The table lists 11 point defects in crystals that contain oxygen with their change in volume per atom and distance to the site's neighbours. We calculate all values with r2SCAN in VASP.

```
crystal,crystal structure,defect,change in volume (%),mean distance to neighbours (Å)
PbTiO3,P4mm,"Sr-doped, cell of 40 atoms",-2.37,2.676
Y2O3,P-3m1,5.56% N,0.52,2.595
TiO2,I4_1/amd,"Gd-doped, cell of 30 atoms",5.22,2.220
NaIO4,I4_1/a,"F-doped, cell of 24 atoms",1.14,2.199
HfSiO4,I4_1/amd,"Sn-doped, cell of 36 atoms",-0.05,2.192
InGaZnO4,R3m,"Rh-doped, cell of 28 atoms",-1.79,2.084
SrTi2PbO6,Pmm2,16.7% N,12.06,2.062
SiGeO4,Cmmm,"F-doped, cell of 24 atoms",3.86,2.004
TiNbO4,Imm2,6.25% N,-0.48,1.957
InCu7O4,C2/m,12.5% N,-2.07,1.819
CaV2O5,Pmmn,25% Nb,2.33,1.789
```

The distance to the site's neighbours of Sr-doped PbTiO3 is 2.676 Å. This is the largest value here. The smallest value belongs to CaV2O5 with 25% Nb, at 1.789 Å. We find no clear link between the change in volume per atom and the distance to the site's neighbours in these crystals.